# Crystals that contain oxygen: volume per atom and density

We report here the volume per atom and density of 13 crystals that contain oxygen, as calculated at the SevenNet-l3i5 level in SevenNet 0.13.0. The mean atomic mass given in the table is derived from the composition alone and is not a result of the calculations.

```
crystal	volume per atom (Å³)	density (g/cm³)	mean atomic mass (u)
CaLi2Mn3O8 (R-3m)	12.0	3.434	25
Mg2SnO4 (Pbam)	11.5	4.758	33
HfTi2GeO8 (I-4m2)	11.8	5.568	40
La2ScAlO6 (I4/m)	12.3	6.033	45
La2ScAlO6 (Fm-3m)	12.2	6.084	45
LaTiO3 (cubic perovskite)	12.4	6.287	47
Sr2HfTiO6 (P4/mcc)	13.1	6.300	50
GaInO2 (Cmmm)	20.1	4.470	54
La2ZnSnO6 (P4/mmm)	13.3	6.973	56
NaTaS2O (P4/mmm)	18.7	5.047	57
LuGaIn2O6 (R3)	12.5	7.571	57
LuGaO3 (P6_3cm)	12.0	8.070	59
MoPbO4 (I4_1md)	14.9	6.813	61
```

The largest volume per atom in the table is that of GaInO2 (20.1 Å³), and the smallest is that of Mg2SnO4 (11.5 Å³). In general, the mean atomic mass tends to be higher where the volume per atom is larger.

The comparison of Sr2HfTiO6 with LuGaO3 runs counter to this trend. Although Sr2HfTiO6 has the larger volume per atom of the two (13.1 Å³ against 12.0 Å³), its mean atomic mass is lower (50 u against 59 u). HfTi2GeO8 and LuGaO3 are almost indistinguishable in volume per atom (11.8 Å³ against 12.0 Å³), yet their mean atomic mass differs substantially, being 40 u for HfTi2GeO8 and 59 u for LuGaO3. These calculations cannot establish whether every crystal considered here can actually be synthesised. Some are known only as hypothetical structures.